This file covers 10 crystals of space group P-3m1. Their maximum zone-centre phonon frequency without LO shift, minimum optical phonon frequency and formation energy are results of calculations with PET-OMat-S in UPET, not measured values.

```
crystal,"max. phonon at Γ, no LO shift (cm⁻¹)",min. optical phonon at Γ (cm⁻¹),formation energy (eV/atom)
VCr2N3,563,107,-0.64
In3Ni2,209,102,-0.17
FeCo2Si6,356,101,-0.38
Al6Co3AgPt2,311,54,-0.57
CrGeTe2,167,50,-0.02
Ni2TeSe,224,39,-0.19
CuAu2Pt3Sn6,222,29,-0.36
LiAgSi2B2,775,-67,0.14
Ti3Fe6Sn2C,410,-293,0.03
SrMg2CdH8,1366,-558,0.04
```

Across the table, the minimum optical phonon frequency mostly falls as the formation energy rises, though not in every case. One case that departs from this is In3Ni2, whose formation energy of −0.17 eV/atom exceeds the −0.57 eV/atom of Al6Co3AgPt2, while its minimum optical phonon frequency of 102 cm⁻¹ is higher than the 54 cm⁻¹ of Al6Co3AgPt2. Another exception is found for CrGeTe2 and CuAu2Pt3Sn6. Of the two, CrGeTe2 has the higher formation energy, at −0.02 eV/atom against −0.36 eV/atom, while its minimum optical phonon frequency (50 cm⁻¹) is higher than that of CuAu2Pt3Sn6 (29 cm⁻¹). The formation energy ranges from −0.64 eV/atom for VCr2N3 to 0.14 eV/atom for LiAgSi2B2.

The table reports imaginary phonon frequencies as negative values. A structure with one or more of these is not stable in the form listed. Calculations of this kind do not show whether all of these crystals can be made. Some of them exist only on paper.